Volume per atom, formation energy and Young's modulus of crystals of space group I4/mmm

Using UPET 0.3.1 with PET-OMat-S, the volume per atom, formation energy and Young's modulus were calculated for 15 crystals of space group I4/mmm. The table shows the results. The mean atomic mass follows from the chemical formula alone and did not need any calculation.

| crystal | volume per atom (Å³) | mean atomic mass (u) | formation energy (eV/atom) | Young's modulus (GPa) |
|---|---|---|---|---|
| Be12Ni | 8.172 | 12.8 | -0.04 | 184.7 |
| Ni8W | 11.245 | 72.6 | -0.07 | 243.3 |
| Sc2InN3 | 12.058 | 41.1 | -1.19 | 288.9 |
| Al3Fe4 | 12.522 | 43.5 | -0.23 | 161.4 |
| InNi3 | 12.979 | 72.7 | -0.05 | 141.7 |
| MnCoNi4Pt2Mo8 | 13.694 | 94.2 | -0.07 | 247.8 |
| Co2NiPtSi8 | 13.708 | 49.7 | -0.44 | 133.5 |
| NiIr2Si6 | 14.846 | 68.0 | -0.46 | 101.8 |
| Ti2AlCu | 15.205 | 46.6 | -0.24 | 103.5 |
| TiNbAl12W2 | 15.529 | 52.0 | -0.28 | 197.6 |
| Al3W2 | 15.583 | 89.7 | 0.08 | 159.9 |
| Pt8Si3Ge | 16.074 | 143.1 | -0.63 | 159.1 |
| Ca2PbN2 | 17.998 | 63.1 | -0.43 | 132.3 |
| Li4MgBi3 | 23.062 | 84.9 | -0.33 | 41.9 |
| SrMnBiAs | 27.085 | 106.6 | -0.48 | 43.9 |

At the top of the range of Young's modulus is Sc2InN3 with 288.9 GPa. At the bottom is Li4MgBi3 with 41.9 GPa. In most cases, a crystal with a higher Young's modulus has a smaller volume per atom. Compare TiNbAl12W2 with InNi3. The Young's modulus of TiNbAl12W2 is higher (197.6 GPa against 141.7 GPa), while its volume per atom is larger (15.529 Å³ against 12.979 Å³).